The following 9 sheets that contain bismuth were calculated with PBE+D3 in SIESTA, and the table reports their mean nearest-neighbour distance and layer spacing.

```
crystal                          form  mean nearest-neighbour distance (Å)  layer spacing (Å)
LaBiS2O                      2 layers                                2.544             14.024
Bi2Te2Se      turned 180°, Te over Te                                3.085             11.203
Bi2S3           turned 180°, S over S                                2.815             10.210
BiSbTe3                      2 layers                                3.099             10.183
InBi2SbTe6                   2 layers                                3.059             10.139
BiSb3Te3Se3                  2 layers                                2.918              9.986
BiSbTe2Se                    2 layers                                3.020              9.904
Bi2Sb2Te3Se3                 2 layers                                2.942              9.869
CdBiClO2                     2 layers                                2.278              6.080
```

Comparing the layer spacing with the mean nearest-neighbour distance across the table reveals no consistent pattern. The mean nearest-neighbour distance is largest for BiSbTe3 and smallest for CdBiClO2, with values of 3.099 Å and 2.278 Å respectively.